This table collects calculated net spin moments per atom for 9 crystals of space group Pm. The calculations were carried out in VASP with r2SCAN. Before these calculations, the structures were relaxed using a different method, PBE+U. The mean atomic mass is fixed by the formula, so it is not one of the calculated results.

| crystal | net moment per atom (μB) | mean atomic mass (u) |
|---|---|---|
| Cr3NiP4O16 | 0.417 | 24.77 |
| V3CuP4O16 | 0.250 | 24.84 |
| Mn3CuP4O16 | 0.500 | 25.34 |
| Ca5Fe4NO13 | 0.027 | 28.08 |
| Co3SnP4O16 | 0.125 | 28.14 |
| CsLi3Fe4F12 | 0.000 | 30.25 |
| TaNb3V4O20 | 0.000 | 35.12 |
| Ca2HfCrO6 | 0.200 | 40.66 |
| Lu3ScV4O12 | 0.000 | 48.28 |

For the 4 crystals that contain phosphorus, the average net spin moment per atom comes to 0.323 μB, against 0.045 μB for the remaining crystals. Crystals whose mean atomic mass is higher mostly turn out to have a smaller net spin moment per atom. Ca2HfCrO6 and Ca5Fe4NO13 are a case where the tendency fails, since Ca2HfCrO6 has the higher mean atomic mass (40.66 u compared with 28.08 u) but a net spin moment per atom that is larger (0.200 μB compared with 0.027 μB).